Table of longitudinal speed of sound and elastic constant C44 for crystals of space group R-3m

The following table contains calculated values: the longitudinal speed of sound and elastic constant C44 of 9 crystals of space group R-3m, obtained with PET-MAD-S 1.6 in UPET 0.3.1.

| crystal | longitudinal speed of sound (km/s) | C44 (GPa) |
|---|---|---|
| Zn6Bi3As | 2.82 | 7 |
| Zn2Ag3 | 3.59 | 20 |
| ZrHfH4 | 4.05 | 23 |
| ZnPbSe2 | 3.46 | 26 |
| Mg4Al3In | 5.38 | 31 |
| TaAlC2 | 7.21 | 137 |
| ScAl2GaN4 | 9.65 | 150 |
| ScVN2 | 9.46 | 181 |
| Zr2Ti2CN3 | 8.64 | 184 |

As the longitudinal speed of sound increases, the elastic constant C44 mostly increases too. Not every pair follows this pattern. For ScAl2GaN4 the longitudinal speed of sound is 9.65 km/s and for Zr2Ti2CN3 it is 8.64 km/s, so ScAl2GaN4 has the higher longitudinal speed of sound, yet the elastic constant C44 of ScAl2GaN4, 150 GPa, is lower than the 184 GPa of Zr2Ti2CN3.